Volume per atom and orbital moment of the most magnetic element calculated for crystals of three elements

The table below lists the volume per atom and orbital moment of the most magnetic element of 11 crystals of three elements, all calculated with PBEsol in VASP.

```
crystal   structure  volume per atom (Å³)  orbital moment of the most magnetic element (μB)
Al3Fe4Ni       Cmmm                 11.12                                              0.03
MnNi6Sn      P4/mmm                 11.60                                              0.02
FeCo2Ni      P4/mmm                 10.57                                              0.04
KMnSb        P4/nmm                 27.62                                              0.05
FeNiPd2      P4/mmm                 12.94                                              0.07
FeNiSb        P-62m                 14.53                                              0.09
FeCo2Ni        Pmm2                 10.54                                              0.05
MnInPd2     Heusler                 15.69                                              0.01
FeCo2Si     Heusler                 10.65                                              0.07
MnGaNi2      I4/mmm                 11.61                                              0.02
CoNiPt4      P4/nmm                 13.60                                              0.05
```

Here the orbital moment of the most magnetic element and the volume per atom appear to be largely unrelated. Averaged over the 4 entries that contain manganese, the orbital moment of the most magnetic element is 0.03 μB, whereas the remaining crystals average 0.06 μB. With 0.09 μB, FeNiSb shows the highest orbital moment of the most magnetic element in the table, while the lowest orbital moment of the most magnetic element, 0.01 μB, belongs to MnInPd2.